Results for crystals of space group F-43m: minimum optical phonon frequency, volume per atom, elastic constant C11 and density

The following table presents the minimum optical phonon frequency, volume per atom, elastic constant C11 and density of 8 crystals of space group F-43m, as calculated with PET-MAD-S 1.6 using UPET.

| crystal | min. optical phonon at Γ (cm⁻¹) | volume per atom (Å³) | C11 (GPa) | density (g/cm³) |
|---|---|---|---|---|
| GaW4Se8 | 79.9 | 20.59 | 149.0 | 8.9 |
| Cu2AuBi | 47.1 | 17.92 | 84.7 | 12.4 |
| TlAgGeF6 | 24.0 | 16.84 | 74.4 | 5.5 |
| KAgSnF6 | -77.3 | 18.48 | 74.3 | 3.8 |
| NaIn5S8 | 40.0 | 23.51 | 70.9 | 4.3 |
| KAl2Ga | 103.3 | 21.80 | 53.5 | 3.1 |
| MgCdAuSn | 29.7 | 21.25 | 32.6 | 8.8 |
| CaLiTl2 | 74.2 | 25.33 | 24.9 | 7.5 |

The volume per atom and the elastic constant C11 vary largely in opposite directions: a larger volume per atom usually coincides with a lower elastic constant C11. One deviation concerns GaW4Se8 and TlAgGeF6. The volume per atom is larger for GaW4Se8, at 20.59 Å³ against 16.84 Å³, but the elastic constant C11 of GaW4Se8, 149.0 GPa, is higher than that of TlAgGeF6, 74.4 GPa. Where a phonon frequency in the table is negative, the value is to be read as imaginary, and the structure is accordingly not stable in this form.